### A computational survey of maximum gap near the Fermi level and maximum atomic spin moment in point defects in crystals that contain oxygen

For 8 point defects in crystals that contain oxygen, the maximum gap near the Fermi level and maximum atomic spin moment given below were computed with VASP at the PBE level.

```json
[
  {"crystal": "LiAsO3", "crystal structure": "R-3", "defect": "12.5% Sn", "max. gap near the Fermi level (eV)": 3.1, "max. spin moment of an atom (μB)": 0.1},
  {"crystal": "AlGaO3", "crystal structure": "R-3", "defect": "12.5% Zn", "max. gap near the Fermi level (eV)": 3.3, "max. spin moment of an atom (μB)": 0.1},
  {"crystal": "AlInO3", "crystal structure": "P6_3/mmc", "defect": "Mg-doped, cell of 30 atoms", "max. gap near the Fermi level (eV)": 2.1, "max. spin moment of an atom (μB)": 0.1},
  {"crystal": "Mg2TiO4", "crystal structure": "spinel", "defect": "Mg-on-Ti antisite, cell of 28 atoms", "max. gap near the Fermi level (eV)": 3.7, "max. spin moment of an atom (μB)": 0.3},
  {"crystal": "Hf2SiGeO8", "crystal structure": "I-4", "defect": "6.25% N", "max. gap near the Fermi level (eV)": 2.8, "max. spin moment of an atom (μB)": 0.5},
  {"crystal": "HfSn3O8", "crystal structure": "C2/m", "defect": "6.25% N", "max. gap near the Fermi level (eV)": 1.0, "max. spin moment of an atom (μB)": 0.6},
  {"crystal": "Ti2VGeO8", "crystal structure": "Cmm2", "defect": "Ge-on-Ti antisite (site 2 of 2), cell of 24 atoms", "max. gap near the Fermi level (eV)": 0.6, "max. spin moment of an atom (μB)": 0.9},
  {"crystal": "MgCoO2", "crystal structure": "Pmn2_1", "defect": "Co vacancy, cell of 31 atoms", "max. gap near the Fermi level (eV)": 0.3, "max. spin moment of an atom (μB)": 2.7}
]
```

The maximum atomic spin moment generally runs counter to the maximum gap near the Fermi level, being smaller in crystals whose maximum gap near the Fermi level is larger. This tendency is not without exceptions. Although the Mg-on-Ti antisite in Mg2TiO4 has the larger maximum gap near the Fermi level (3.7 eV against 3.1 eV for LiAsO3 with 12.5% Sn), its maximum atomic spin moment of 0.3 μB is larger than that of LiAsO3 with 12.5% Sn, 0.1 μB. Of all entries, the Mg-on-Ti antisite in Mg2TiO4 shows the largest maximum gap near the Fermi level, 3.7 eV, whereas the maximum gap near the Fermi level of the Co vacancy in MgCoO2, 0.3 eV, is the smallest.